Calculations with r2SCAN in the unnamed code gave the Debye temperature and lattice thermal conductivity at 300 K of 6 crystals that contain zinc, which are listed in the table.

| crystal | structure | elastic Debye temperature (K) | lattice thermal conductivity at 300 K (W/(m K)) |
|---|---|---|---|
| ZnS | wurtzite | 360 | 38.2 |
| ZnGeAs2 | I-42d | 336 | 19.8 |
| ZnCdO2 | P-4m2 | 281 | 17.3 |
| ZnCu2GeTe4 | I-42m | 232 | 10.2 |
| ZnCd3Te2Se2 | P3m1 | 175 | 5.1 |
| HgZnTe2 | P-4m2 | 173 | 1.8 |

- The order by the Debye temperature matched the order by the lattice thermal conductivity at 300 K for every crystal in the table.
- The 3 crystals that contain tellurium had a mean lattice thermal conductivity at 300 K of 5.7 W/(m K). The others had a mean of 25.1 W/(m K).
- The lattice thermal conductivity at 300 K was highest for ZnS, with 38.2 W/(m K), and lowest for HgZnTe2, with 1.8 W/(m K).